Electron affinity, minimum direct gap and ionisation energy computed for a set of films with (110) faces

This table records the electron affinity, minimum direct gap and ionisation energy obtained for 10 films with (110) faces. All values were calculated with PBEsol+D3 in GPAW 26.7.0. These calculations started from structures that had already been relaxed with PBEsol.

| crystal | crystal structure | film | electron affinity (eV) | minimum direct gap (eV) | ionisation energy (eV) |
|---|---|---|---|---|---|
| GaSb(110) | zinc blende | 17.3 Å | 4.09 | 0.6 | 4.5 |
| In2SbAs(110) | – | 9 Å, As at the surface | 4.10 | 0.6 | 4.7 |
| ZnSnP2(110) | I-42d | 7.9 Å | 4.55 | 1.1 | 5.2 |
| BP(110) | zinc blende | 9.6 Å | 5.18 | 1.4 | 5.6 |
| BAs(110) | zinc blende | 6.8 Å | 4.70 | 1.6 | 5.1 |
| SiC(110) | zinc blende | 15.4 Å, H-capped | 3.38 | 1.6 | 5.0 |
| GaN(110) | zinc blende | 9.5 Å | 4.19 | 1.7 | 5.9 |
| ZnS(110) | zinc blende | 5.7 Å | 3.71 | 2.5 | 6.0 |
| Na2ZnGeO4(110) | C222_1 | 10.9 Å | 2.82 | 2.7 | 5.5 |
| MgSe(110) | zinc blende | 6.3 Å | 3.42 | 2.7 | 6.0 |

A higher ionisation energy generally went together with a larger minimum direct gap. ZnSnP2(110) and SiC(110) did not follow this tendency. ZnSnP2(110) had the higher ionisation energy of the two (5.2 eV against 5.0 eV), but its minimum direct gap of 1.1 eV was smaller than the 1.6 eV of SiC(110).